This table holds minimum direct gaps for 6 crystals of three elements. The values come from PBE+D3(BJ) calculations run in CP2K 2026.2. Before these calculations, the structures were relaxed with PBEsol. Mean atomic masses are listed for reference. They follow from the formula alone.

```
crystal    structure  minimum direct gap (eV)  mean atomic mass (u)
AlBN2           P3m1                     5.00                  16.5
AlGa2N3         P3m1                     2.39                  34.7
ZnSnO3           R-3                     1.56                  46.4
Mg2Zn3Te5       Imm2                     1.49                  88.3
AgGaS2         I-42d                     1.05                  60.4
MgCd3O4         Amm2                     0.35                  53.2
```

Crystals with a larger minimum direct gap mostly have a lower mean atomic mass. Compare Mg2Zn3Te5 with MgCd3O4. With 1.49 eV, Mg2Zn3Te5 has a larger minimum direct gap than MgCd3O4 (0.35 eV), and still its mean atomic mass of 88.3 u is higher than that of MgCd3O4, which is 53.2 u. For the minimum direct gap, the two ends of the table are MgCd3O4 at 0.35 eV and AlBN2 at 5.00 eV.